Numerical results for point defects in crystals that contain nitrogen: maximum atomic spin moment and gap between filled and empty levels

For 18 point defects in crystals that contain nitrogen, the maximum atomic spin moment and gap between filled and empty levels were calculated with r2SCAN, using the unnamed code, and are listed below.

| crystal | crystal structure | defect | max. spin moment of an atom (μB) | gap between filled and empty levels (eV) |
|---|---|---|---|---|
| Ge2SiN4 | Pm | N vacancy (site 8 of 8), cell of 41 atoms | 0.1 | 0.44 |
| Al5GaN6 | Cm | Ga interstitial, cell of 37 atoms | 0.1 | 0.24 |
| ScAl2N3 | P6_3mc | N vacancy (next to 1 Al and 3 Sc), cell of 47 atoms | 0.1 | 0.27 |
| Si5GeN8 | I-4 | 20% Al | 0.1 | 0.00 |
| ScAlN2 | Pna2_1 | N vacancy (site 1 of 2), cell of 31 atoms | 0.1 | 0.42 |
| AlGa2N3 | Imm2 | Hg-doped, cell of 30 atoms | 0.2 | 0.00 |
| BN | wurtzite | Se-doped, cell of 48 atoms | 0.2 | 0.00 |
| YN | P6_3/mmc | Si-doped, cell of 48 atoms | 0.3 | 0.63 |
| BaHfN2 | P4/nmm | Ge-doped, cell of 32 atoms | 0.3 | 0.00 |
| ScAlGa2In2N6 | Cm | C-doped, cell of 36 atoms | 0.4 | 0.19 |
| Li2PNO2 | Cmc2_1 | 25% C | 0.4 | 1.82 |
| Si3N4 | P31c | Zn-doped, cell of 28 atoms | 0.4 | 0.02 |
| CsCSN | Pnma | Ga-doped, cell of 32 atoms | 0.6 | 1.21 |
| Al3InN4 | P3m1 | In vacancy, cell of 31 atoms | 0.6 | 0.00 |
| Ge3N4 | P6_3/m | 5.56% Ag | 0.6 | 0.21 |
| ScGa2N3 | P3m1 | Ga vacancy (site 2 of 4), cell of 47 atoms | 0.6 | 0.92 |
| AlN | wurtzite | close pair of Na dopants, cell of 48 atoms | 0.7 | 0.00 |
| CuPN2 | I-42d | Ni-doped, cell of 32 atoms | 1.6 | 0.00 |

No consistent trend connects the maximum atomic spin moment with the gap between filled and empty levels here.